Using MACE at the MACE-MPA-0 level, we calculated the formation energy and volume per atom of 12 crystals of space group I4_1/amd that contain oxygen. The values are listed below.

```
crystal  formation energy (eV/atom)  volume per atom (Å³)
LuTaO4                        -3.34                 14.36
NbBO4                         -2.65                  9.19
NaReO4                        -1.95                 17.53
HfGeO4                        -2.76                 11.86
Sn2O                          -0.60                 19.63
LuNbO4                        -3.20                 14.39
TaO2                          -2.75                 12.35
NaBiO2                        -1.48                 15.25
CaO2                          -1.54                 16.64
MgZnO2                        -2.14                  9.91
BaCu2O2                       -1.43                 16.88
SrCu2O2                       -1.48                 15.08
```

At the top of the range for volume per atom is Sn2O, with 19.63 Å³. At the bottom is NbBO4, with 9.19 Å³. Crystals with a larger volume per atom tend to have a higher formation energy as well, although the trend is not perfect.

Compare LuTaO4 with NbBO4: LuTaO4 has the larger volume per atom (14.36 Å³ against 9.19 Å³) but the lower formation energy (-3.34 eV/atom against -2.65 eV/atom). Comparing LuNbO4 with MgZnO2 gives another counter-example: the volume per atom of LuNbO4 is 14.39 Å³ and that of MgZnO2 is 9.91 Å³, so LuNbO4 has the larger volume per atom, but its formation energy is lower, at -3.20 eV/atom against -2.14 eV/atom.